### Films that contain cadmium: mean nearest-neighbour distance and surface energy

Below are CHGNet 0.3.0 results for 15 films that contain cadmium. The calculations were run in the chgnet package and give the mean nearest-neighbour distance and surface energy of each crystal.

\begin{tabular}{lrrrr}
\hline
crystal & crystal structure & film & mean nearest-neighbour distance (Å) & surface energy (J/m²) \\
\hline
MgCdTe2(11-20) & R3m & 9.3 Å & 2.753 & 0.139 \\
Cd6TeSe2S3(10-10) & P31m & 6.5 Å & 2.557 & 0.153 \\
Zn2CdS3(100) & I-4m2 & 3.9 Å & 2.292 & 0.259 \\
Sc4CdPb(11-20) & P-6m2 & 10.0 Å & 2.989 & 0.614 \\
Mg3Cd(10-11) & P6\_3/mmc & 7.4 Å & 3.050 & 0.368 \\
ZnCdO2(11-20) & R3m & 3.4 Å & 1.919 & 0.463 \\
Zn2CdTe3(11-20) & P3m1 & 6.7 Å & 2.648 & 0.074 \\
CdO(001) & P4\_2/mnm & 7.2 Å & 2.139 & 0.659 \\
Mg2Zn2CdTe5(010) & Imm2 & 8.9 Å & 2.686 & 0.132 \\
ZnCd3Se2S2(010) & Cm & 10.4 Å & 2.470 & 0.182 \\
Cd2Hg2SeS3(11-20) & P3m1 & 4.3 Å & 2.494 & 0.100 \\
TaVCdO6(010) & Cm & 7.4 Å & 1.846 & 0.467 \\
Mg3ZnCd2Te6(010) & Cm & 13.6 Å & 2.738 & 0.142 \\
CaCd2As2(11-20) & P-3m1 & 6.7 Å & 2.754 & 0.301 \\
MgCdHg3S5(100) & Imm2 & 8.3 Å & 2.489 & 0.170 \\
\hline
\end{tabular}

Mean nearest-neighbour distance and surface energy show no clear relation in this table. 3 crystals in the table contain oxygen. Their mean surface energy is 0.530 J/m². The remaining crystals average 0.220 J/m².